### Table of change in volume per atom, substitution energy and distance to the site's neighbours for sulfur-doped crystals

This table holds the change in volume per atom, substitution energy and distance to the site's neighbours that I calculated for 10 sulfur-doped crystals. The calculations were done with PBE+D3(BJ) in VASP.

```
crystal,crystal structure,defect,change in volume (%),substitution energy (eV),mean distance to neighbours (Å)
Hf3Te2Se4,P-3m1,"S-doped, cell of 36 atoms",-0.793,-1.3,2.5103
TaWSe4,P-6m2,"S-doped, cell of 24 atoms",-0.713,-0.5,2.4234
NbMo3Se8,Pmm2,"S-doped, cell of 24 atoms",-0.681,-0.4,2.4088
HfTiSe4,P-3m1,"S-doped, cell of 24 atoms",-0.682,-0.4,2.4325
TiPtSe4,P-3m1,"S-doped, cell of 24 atoms",-0.584,-0.4,2.4390
Bi4Se3,R-3m,"S-doped, cell of 28 atoms",-0.627,0.0,2.7862
RuBr3,P6_3/mcm,"S-doped, cell of 24 atoms",-0.927,0.4,2.2052
AuBr,P4_2/ncm,"S-doped, +1.2% biaxial strain in the (001) plane, cell of 32 atoms",-1.145,1.0,2.2700
CdHgI4,P-4m2,"S-doped, cell of 24 atoms",-3.511,1.9,2.4748
YIO,P4/nmm,"S-doped, cell of 24 atoms",-1.716,2.1,3.6423
```

I see no clear relation between the distance to the site's neighbours and the substitution energy in this table. I obtain almost equal distances to the site's neighbours for S-doped TiPtSe4 and S-doped CdHgI4, 2.4390 Å and 2.4748 Å, yet a substitution energy of -0.4 eV for S-doped TiPtSe4 and 1.9 eV for S-doped CdHgI4. The pure elements serve as the source and sink of exchanged atoms, and the defects are neutral.